The volume per atom, density and band gap given below for 7 crystals that contain zinc were obtained from B3PW91 calculations performed with VASP 6.6.1.

```
crystal     structure  volume per atom (Å³)  density (g/cm³)  band gap (eV)
ZnAg2SnS4       I-42m                23.346             4.70          1.687
Cu2ZnSnS4       I-42m                20.271             4.50          1.527
ZnCd3Se3S        Amm2                26.730             5.22          1.811
Cu2ZnSnSe4      I-42m                23.555             5.53          0.937
ZnCuAgSnS4        I-4                21.750             4.62          1.484
HfZnCu2Se4      I-42m                23.475             6.07          2.276
ZnCd3Te3S        Amm2                31.290             5.42          1.187
```

The density and the volume per atom are positively correlated in this set, in that a higher density usually goes together with a larger volume per atom. HfZnCu2Se4 and ZnCd3Se3S depart from this trend: HfZnCu2Se4 has the higher density (6.07 g/cm³ against 5.22 g/cm³), yet its volume per atom is smaller (23.475 Å³ against 26.730 Å³).

The relation used throughout is that density equals mean atomic mass divided by volume per atom. The factor 1.6605 converts from u per Å³ to g/cm³. The mean volume per atom is 22.230 Å³ for the 4 crystals that contain tin and 27.165 Å³ for those that do not.